### Computed mean nearest-neighbour distance and formation energy of crystals of space group Cmm2

The values in the table were obtained from PBEsol calculations in VASP 6.6.1 and cover the mean nearest-neighbour distance and formation energy of 17 crystals of space group Cmm2. The mean atomic mass in the table was not a result of the calculations but followed from the formula of each crystal.

| crystal | mean nearest-neighbour distance (Å) | mean atomic mass (u) | formation energy (eV/atom) |
|---|---|---|---|
| CaLaBi | 3.2090 | 129 | −0.74 |
| TaW | 2.7395 | 182 | −0.05 |
| TiTaMo2 | 2.6813 | 105 | −0.04 |
| Nb2WMoSi8 | 2.6270 | 58 | −0.54 |
| Sc3Al3Ga2As8 | 2.4944 | 60 | −0.49 |
| ZnCd3Se2S2 | 2.4452 | 78 | −0.61 |
| Al5Cu4Rh3 | 2.4183 | 58 | −0.23 |
| Hf2TiNbS8 | 2.3981 | 63 | −1.27 |
| Mg3Zn3Cd2S8 | 2.3906 | 47 | −0.98 |
| AlB3Sb2As2 | 2.2188 | 57 | 0.30 |
| Ba3HfTi2O9 | 2.1119 | 55 | −3.31 |
| ZrSn2PbO8 | 2.0832 | 55 | −1.97 |
| AlGa3P2N2 | 2.0698 | 41 | −0.40 |
| Ga3In5N8 | 2.0455 | 56 | −0.21 |
| Hf2TiVO8 | 1.9544 | 49 | −3.16 |
| TaVRu2O8 | 1.9222 | 47 | −1.98 |
| TiNbV2O8 | 1.9092 | 31 | −2.71 |

In this set, the mean nearest-neighbour distance was largest for CaLaBi, with 3.2090 Å, and smallest for TiNbV2O8, with 1.9092 Å. On the whole, the mean nearest-neighbour distance was larger where the mean atomic mass was higher, although the tendency was not strict. Ga3In5N8 did not follow this tendency. Its mean atomic mass was higher than that of Mg3Zn3Cd2S8 (56 u against 47 u), yet its mean nearest-neighbour distance was smaller, at 2.0455 Å against 2.3906 Å. Another exception was found for Hf2TiNbS8 and Nb2WMoSi8. Although the mean atomic mass of Hf2TiNbS8 was higher (63 u, compared with 58 u for Nb2WMoSi8), its mean nearest-neighbour distance of 2.3981 Å was smaller than the 2.6270 Å of Nb2WMoSi8.